We calculated the maximum gap near the Fermi level and maximum atomic spin moment of 15 point defects in crystals that contain gallium with r2SCAN+rVV10. The calculations were run in the unnamed plane-wave code. The results are in the table. Before these calculations, the structures had been relaxed with a different method, r2SCAN.

```
crystal      crystal structure                                      defect  max. gap near the Fermi level (eV)  max. spin moment of an atom (μB)
Ga3InN4                 P6_3mc           Ga interstitial, cell of 49 atoms                               1.318                              0.10
Lu3GaO6                    R-3                  Cd-doped, cell of 40 atoms                               3.880                              0.10
Sc3GaO6                    R-3                  Cd-doped, cell of 40 atoms                               4.443                              0.11
GaInSe2                      –           Pb-doped, sheet, cell of 32 atoms                               0.704                              0.14
Ga2Se3                      Cc                  Hg-doped, cell of 50 atoms                               1.369                              0.26
Ga4GeO8                   C2/m                  Hg-doped, cell of 26 atoms                               1.088                              0.27
SrGa2Te2Se2               Cccm                  Sb-doped, cell of 28 atoms                               0.652                              0.32
Ga2S3                       Cc                  Hg-doped, cell of 40 atoms                               2.048                              0.35
ZnGa2S4                    I-4  Ga vacancy (site 2 of 2), cell of 34 atoms                               2.354                              0.37
ScZn3GaO6                  R3m  Zn vacancy (site 3 of 3), cell of 32 atoms                               2.137                              0.44
Al2GaInN4                P-42m                In vacancy, cell of 63 atoms                               0.924                              0.50
ZnAl3GaCdO8                R3m                Al vacancy, cell of 27 atoms                               2.589                              0.54
Sc3AlGa2N6                  Cm  Sc vacancy (site 1 of 3), cell of 35 atoms                               1.289                              0.63
Ga2O3                     C2/m  Ga vacancy (6-fold site), cell of 29 atoms                               2.142                              0.68
Al2Ga3InN6                  Cm                                      25% Mn                               0.603                              3.23
```

In this table, the maximum atomic spin moment and the maximum gap near the Fermi level do not seem to be related. The 4 crystals that contain aluminium have a mean maximum atomic spin moment of 1.23 μB. For the rest, the mean is 0.29 μB.